### Computed density and volume per atom for crystals of two elements

Below are calculated density and volume per atom for 16 crystals of two elements. The values come from r2SCAN calculations run in the unnamed plane-wave code.

\begin{tabular}{lrrr}
\hline
crystal & structure & density (g/cm³) & volume per atom (Å³) \\
\hline
TiIr7 & Fm-3m & 20.330 & 14.2 \\
Pt3Rh & Cu3Au type & 19.177 & 14.9 \\
CoAu3 & Cu3Au type & 16.485 & 16.4 \\
ThPb & I4\_1/amd & 11.847 & 30.8 \\
AgPd3 & I4/mmm & 11.468 & 15.5 \\
Hf3Si2 & P4/mbm & 10.956 & 17.9 \\
ThTe & rock salt & 9.461 & 31.6 \\
Pb3O4 & P4\_2/mbc & 8.666 & 18.8 \\
GaN & NiAs type & 7.240 & 9.6 \\
PbS2 & I4/mcm & 6.304 & 23.8 \\
GaN & R-3m & 5.821 & 11.9 \\
ZrF2 & I4/mmm & 5.636 & 12.7 \\
Al2Cu & P2\_1/m & 4.585 & 14.2 \\
Si7Sn & Cm & 3.011 & 21.7 \\
Si2C & P3m1 & 2.953 & 12.8 \\
Si5Ge & Amm2 & 2.871 & 20.5 \\
\hline
\end{tabular}

In the table, GaN (NiAs type) has the smallest volume per atom, 9.6 Å³, and ThTe the largest, 31.6 Å³. The volume per atom does not follow the density in any clear way.

Density is set by two quantities: mean atomic mass and volume per atom. Their ratio in u/Å³, multiplied by 1.6605, is the density in g/cm³. Crystals that contain lead, 3 in total, average 24.5 Å³ in volume per atom. The remaining crystals average 16.5 Å³.